## Change in volume per atom and distance to the site's neighbours of point defects in crystals that contain sulfur

Listed are 8 point defects in crystals that contain sulfur with their change in volume per atom and distance to the site's neighbours, as calculated with PET-OMat-S in UPET.

| crystal | crystal structure | defect | change in volume (%) | mean distance to neighbours (Å) |
|---|---|---|---|---|
| CuSbS2 | Pnma | 25% Ti | 1.10 | 2.3854 |
| Zn2SeS | P6_3mc | 25% P | 0.28 | 2.4008 |
| Cr2CuS4 | spinel | Ag-doped, cell of 28 atoms | 2.50 | 2.4198 |
| MgZn4S5 | R3m | 20% P | 0.88 | 2.4861 |
| Pd4S | P-42_1c | Se-doped, cell of 40 atoms | 0.80 | 2.5042 |
| InS | Pnnm | 6.25% As | -0.95 | 2.6332 |
| Hg5Te4S | R3m | 25% Cl | 0.20 | 2.8967 |
| Pb3SeS2 | P2/m | P-doped, cell of 24 atoms | -1.43 | 2.9271 |

Of the crystals listed, P-doped Pb3SeS2 has the largest distance to the site's neighbours (2.9271 Å) and CuSbS2 with 25% Ti the smallest distance to the site's neighbours (2.3854 Å). The change in volume per atom and the distance to the site's neighbours largely run against each other: a larger change in volume per atom usually comes with a smaller distance to the site's neighbours. MgZn4S5 with 20% P departs from this. Its change in volume per atom is larger than that of Zn2SeS with 25% P (0.88 % against 0.28 %), yet its distance to the site's neighbours is larger (2.4861 Å against 2.4008 Å).